For 11 crystals that contain tantalum, we calculated the mean nearest-neighbour distance and density. The calculations used PBE+D3(BJ) and were carried out in VASP. The mean atomic mass comes from the formula alone, not from the calculations.

| crystal | structure | mean nearest-neighbour distance (Å) | mean atomic mass (u) | density (g/cm³) |
|---|---|---|---|---|
| TaW3Te5Se3 | Pm | 2.64 | 133.9 | 9.646 |
| TaW3Te2S6 | P-6m2 | 2.51 | 98.3 | 8.481 |
| TaMoTe3S | P3m1 | 2.65 | 115.3 | 8.261 |
| TaMo3Se8 | P-6m2 | 2.54 | 91.7 | 7.565 |
| TaRe2SnSe3S5 | P3m1 | 2.50 | 89.1 | 7.484 |
| TaMoN2Cl2 | P-6m2 | 2.29 | 62.6 | 7.397 |
| TaS2 | R-3m | 2.47 | 81.7 | 7.229 |
| ScTaTe2Se2 | P-6m2 | 2.73 | 106.5 | 7.132 |
| TaFeP2Br2 | P-6m2 | 2.45 | 76.4 | 7.053 |
| Ta2Mo2SeS7 | P3m1 | 2.44 | 71.4 | 6.457 |
| TaMoS4 | P-3m1 | 2.43 | 67.5 | 6.211 |

In most cases, the crystals with the higher density also show the higher mean atomic mass. TaRe2SnSe3S5 and ScTaTe2Se2 break the pattern. The density of TaRe2SnSe3S5, 7.484 g/cm³, is higher than the 7.132 g/cm³ of ScTaTe2Se2. Even so, its mean atomic mass is lower: 89.1 u against 106.5 u.

ScTaTe2Se2 is built from heavier atoms than TaRe2SnSe3S5. Even so, its density is lower. Each atom in ScTaTe2Se2 has 24.80 Å³ of room, while in TaRe2SnSe3S5 it has only 19.77 Å³. Because density is mass per volume, the looser packing decides the outcome. TaMoN2Cl2 and TaFeP2Br2 also go against the trend. TaMoN2Cl2 has the higher density, at 7.397 g/cm³ against 7.053 g/cm³. Yet its mean atomic mass of 62.6 u is lower than the 76.4 u of TaFeP2Br2. One might expect TaFeP2Br2 to be denser, since its atoms weigh more. It is not. Its atoms occupy 17.99 Å³ each, compared with 14.06 Å³ in TaMoN2Cl2. That larger volume is the whole explanation. The density of ScTaTe2Se2 is 7.132 g/cm³, and that of TaFeP2Br2 is 7.053 g/cm³. These are nearly the same. The mean atomic mass, 106.5 u against 76.4 u, is clearly not.